Lattice parameter a and density for a set of crystals of space group P6_3/mmc

Using GAM as implemented in VASP, the lattice parameter a and density of 7 crystals of space group P6_3/mmc were calculated. The results are shown below.

| crystal | a (Å) | density (g/cm³) |
|---|---|---|
| AlCuS2 | 3.5804 | 3.4 |
| CaCuSb | 4.5868 | 5.1 |
| AlAgO2 | 2.9405 | 5.9 |
| SrRhAs | 4.2576 | 6.1 |
| In | 3.3825 | 6.9 |
| SrPtAs | 4.3411 | 7.9 |
| SrIrAs | 4.2180 | 8.1 |

In this table, the density and the lattice parameter a show no clear relation to each other. For the 3 crystals in the table that contain arsenic, the mean lattice parameter a comes to 4.2722 Å. The remaining crystals have a mean of 3.6225 Å. CaCuSb shows the largest lattice parameter a in the table (4.5868 Å), while the smallest belongs to AlAgO2 (2.9405 Å).